Below are the surface energy and mean nearest-neighbour distance of 8 films that contain niobium, all calculated with r2SCAN+D3(BJ) using the unnamed code.

```
crystal,crystal structure,film,surface energy (J/m²),mean nearest-neighbour distance (Å)
NbN(11-20),NiAs type,7.5 Å,3.364,2.1008
NbRh(101),P4/mmm,9.1 Å,2.862,2.6817
HfTaNbC3(010),Imm2,11.2 Å,2.139,2.1862
TaNbC2(110),P4/mmm,8.9 Å,2.056,2.1316
Nb2As3P(010),Cm,5.0 Å,2.015,2.4884
LiNbO3(10-11),R-3,17.3 Å,1.076,1.9021
NbAlO4(010),Pbcn,5.6 Å,1.073,1.7928
Nb2O5(010),Pmmn,19.3 Å,0.935,1.8568
```

Where the surface energy is higher, the mean nearest-neighbour distance is mostly larger too. Against this trend, NbN(11-20) has a mean nearest-neighbour distance of 2.1008 Å, which is smaller than the 2.4884 Å of Nb2As3P(010), although its surface energy of 3.364 J/m² is higher than the 2.015 J/m² of Nb2As3P(010). I split the table into the 3 crystals that contain oxygen and the others. The mean surface energy is 1.028 J/m² in the first group and 2.487 J/m² in the second. In this set, NbN(11-20) has the highest surface energy and Nb2O5(010) the lowest surface energy, with values of 3.364 J/m² and 0.935 J/m².